The volume per atom and density of states near the Fermi level shown here for 6 crystals of space group P6/mmm come from PBEsol calculations run in VASP. Unlike the other columns, the mean atomic mass is simply worked out from each formula.

```
crystal   volume per atom (Å³)  mean atomic mass (u)  DOS within 0.2 eV of the Fermi level (states/eV per atom)
PbSb                      29.5                164.48                                                       0.56
CeZn2                     19.1                 90.29                                                       1.95
Cd                        21.6                112.41                                                       0.39
FeSn                      17.1                 87.28                                                       0.89
Ni3AuSn2                  16.4                101.74                                                       0.59
RuSi2                     13.1                 52.41                                                       0.56
```

The volume per atom ranges from 13.1 Å³ for RuSi2 up to 29.5 Å³ for PbSb. Crystals with a higher mean atomic mass tend to have a larger volume per atom as well. Ni3AuSn2 doesn't follow this tendency: its mean atomic mass is higher than that of CeZn2 (101.74 u against 90.29 u), yet its volume per atom is smaller (16.4 Å³ against 19.1 Å³).